Crystals of space group Pm: calculated shear modulus, formation energy and volume per atom

The table lists the shear modulus, formation energy and volume per atom of 12 crystals of space group Pm, as calculated at the MACE-MPA-0 level with MACE.

| crystal | shear modulus (GPa) | formation energy (eV/atom) | volume per atom (Å³) |
|---|---|---|---|
| Fe2NiPdB4 | 94.18 | -0.16 | 8.5 |
| ZrTi3Si2Ge2 | 84.76 | -0.73 | 16.1 |
| FeCo2Ni2Pd3 | 77.39 | 0.02 | 13.0 |
| Ti3TaNbRu5 | 54.32 | -0.57 | 15.1 |
| TiPt3Si3Ge | 50.31 | -0.61 | 15.6 |
| Si5Ge3 | 44.84 | 0.01 | 21.4 |
| ScAl2InCd2O8 | 41.48 | -2.37 | 12.4 |
| Al2InBSb2AsP | 24.13 | -0.01 | 24.2 |
| In6As5P | 21.81 | -0.24 | 29.1 |
| Mn2ZnCdS4 | 14.95 | -0.64 | 22.6 |
| Mg3Cd2Hg5TeSeS8 | 14.87 | -0.58 | 27.2 |
| Mn2ZnCdTe4 | 13.07 | -0.31 | 33.1 |

A tendency is observed for the volume per atom to be smaller where the shear modulus is higher. ZrTi3Si2Ge2 goes against this: its shear modulus is higher than that of ScAl2InCd2O8 (84.76 GPa against 41.48 GPa), yet its volume per atom is larger (16.1 Å³ against 12.4 Å³).